## Computed values for crystals of space group I4/mmm: elastic constant C44, minimum optical phonon frequency and elastic constant C13

For 8 crystals of space group I4/mmm, we collect here the elastic constant C44, minimum optical phonon frequency and elastic constant C13 as calculated with SevenNet-0 using SevenNet.

| crystal | C44 (GPa) | min. optical phonon at Γ (cm⁻¹) | C13 (GPa) |
|---|---|---|---|
| Y4AlN5 | 94.8 | −341.93 | 103 |
| Fe2Ni5Ir | 73.0 | 65.77 | 143 |
| Mg6HgO7 | 69.8 | −199.69 | 103 |
| Ti3Cu2 | 64.0 | 129.69 | 137 |
| InCo2Ni | 41.2 | 64.40 | 129 |
| Ta3Cu2 | 36.7 | 69.52 | 192 |
| La2CuS4 | 22.3 | −78.81 | 58 |
| Sb2SeO2 | 10.5 | −60.95 | 45 |

At one end of the range sits Ti3Cu2, with a minimum optical phonon frequency of 129.69 cm⁻¹. At the other end is Y4AlN5, with −341.93 cm⁻¹. Broadly, crystals with a higher minimum optical phonon frequency also tend to have a higher elastic constant C13. Not every crystal follows this pattern. Compare Sb2SeO2 and Y4AlN5, whose minimum optical phonon frequency values are −60.95 cm⁻¹ and −341.93 cm⁻¹, respectively. Although the minimum optical phonon frequency of Sb2SeO2 is higher, its elastic constant C13 (45 GPa) is lower than that of Y4AlN5 (103 GPa). The phonon frequencies below follow the usual convention, with imaginary frequencies written as negative numbers. A structure with such a value is not stable in the form shown.